## Debye temperature and formation energy for crystals that contain cadmium

For each of 8 crystals that contain cadmium, the table gives Debye temperature and formation energy. These are MACE-MPA-0+D3(BJ) results obtained with MACE.

```
crystal             elastic Debye temperature (K)  formation energy (eV/atom)
AlCd2AgTe4 (I-42m)                         155.26                      -0.311
Zn3Cd2HgS6 (Pm)                            245.04                      -0.681
CaMg2ZnCd2Se6 (Cm)                         177.19                      -0.995
Zn3CdO4 (Amm2)                             289.62                      -1.411
MgZn2CdO4 (Amm2)                           305.63                      -1.730
Mg3Zn4CdO8 (Pm)                            398.19                      -1.985
CaCdSn2O6 (R3)                             411.25                      -2.112
Cd2P2O7 (C2/m)                             414.02                      -2.115
```

The table shows a tendency toward a lower formation energy in crystals with a higher Debye temperature. One exception: Zn3Cd2HgS6, with Debye temperature 245.04 K, has a formation energy of -0.681 eV/atom, while CaMg2ZnCd2Se6, with Debye temperature 177.19 K, has -0.995 eV/atom. So Zn3Cd2HgS6 has the higher Debye temperature but its formation energy is higher. The Debye temperature of Cd2P2O7, 414.02 K, is the highest in the table. That of AlCd2AgTe4, 155.26 K, is the lowest.